Crystals that contain sulfur: Fermi velocities

I calculated the Fermi velocities of 8 crystals that contain sulfur with WC, running FLEUR, and set out the values in the table below. The geometries come from an earlier relaxation with PBE+D3(BJ). The mean atomic mass in the table is not a result of the calculations. It follows directly from the chemical formula.

```
crystal,structure,mean Fermi velocity (×10⁵ m/s),mean atomic mass (u)
TiS2,CdI2 type,3.47,37
NbSeS,R3m,2.33,68
TiSeS,P3m1,3.70,53
PtTeS,R3m,3.35,118
CdS,WC type,3.81,72
ReSeS,R3m,3.62,99
TaS2,R3m,2.80,82
PtSeS,P3m1,4.10,102
```

No crystal in the table exceeds PtSeS in Fermi velocity (4.10 ×10⁵ m/s), and none falls below NbSeS (2.33 ×10⁵ m/s). I have looked for a pattern linking mean atomic mass and Fermi velocity in these data and found none that is clear.